PW91 calculations in SIESTA 5.4.2 gave the density, minimum direct gap, formation energy and mean nearest-neighbour distance listed here for 14 crystals that contain germanium.

| crystal | structure | density (g/cm³) | minimum direct gap (eV) | formation energy (eV/atom) | mean nearest-neighbour distance (Å) |
|---|---|---|---|---|---|
| Cs2Ge2Br3Cl3 | P-4m2 | 3.747 | 0.91 | −1.43 | 2.96 |
| CsGeCl3 | cubic perovskite | 3.398 | 1.04 | −1.57 | 2.89 |
| TiGe | zinc blende | 3.987 | 0.28 | 0.41 | 2.54 |
| Si3Ge5 | P-43m | 4.072 | 0.60 | 0.02 | 2.45 |
| Si7Ge5 | P3m1 | 3.505 | 0.34 | 0.04 | 2.41 |
| GeSe4C | Cc | 3.989 | 1.09 | 0.29 | 2.15 |
| Hf3GeO8 | Pmmm | 8.379 | 1.16 | −3.02 | 2.04 |
| Ti3GeO8 | Pmmm | 4.531 | 1.20 | −2.76 | 1.95 |
| GeO2 | P3_121 | 4.135 | 2.91 | −1.45 | 1.79 |
| TiGe2O6 | C222 | 2.922 | 3.67 | −1.94 | 1.78 |
| Si5GeN8 | I-4 | 3.790 | 3.51 | −0.95 | 1.77 |
| ZrSi2GeO8 | C2 | 3.011 | 4.25 | −2.49 | 1.69 |
| Si2GeCO8 | C2 | 3.163 | 4.14 | −1.87 | 1.56 |
| GeC2O6 | C222 | 3.288 | 3.62 | −0.83 | 1.44 |

In mean nearest-neighbour distance, the table spanned 1.44 Å (GeC2O6) to 2.96 Å (Cs2Ge2Br3Cl3). In most pairs of crystals, the one with the larger minimum direct gap had the smaller mean nearest-neighbour distance.

CsGeCl3 and Si7Ge5 did not fit the tendency. CsGeCl3 had the larger minimum direct gap, 1.04 eV against 0.34 eV, and still the larger mean nearest-neighbour distance, 2.89 Å against 2.41 Å. Cs2Ge2Br3Cl3 and TiGe were a further exception: Cs2Ge2Br3Cl3 had the larger minimum direct gap (0.91 eV against 0.28 eV), yet its mean nearest-neighbour distance was larger than that of TiGe (2.96 Å against 2.54 Å).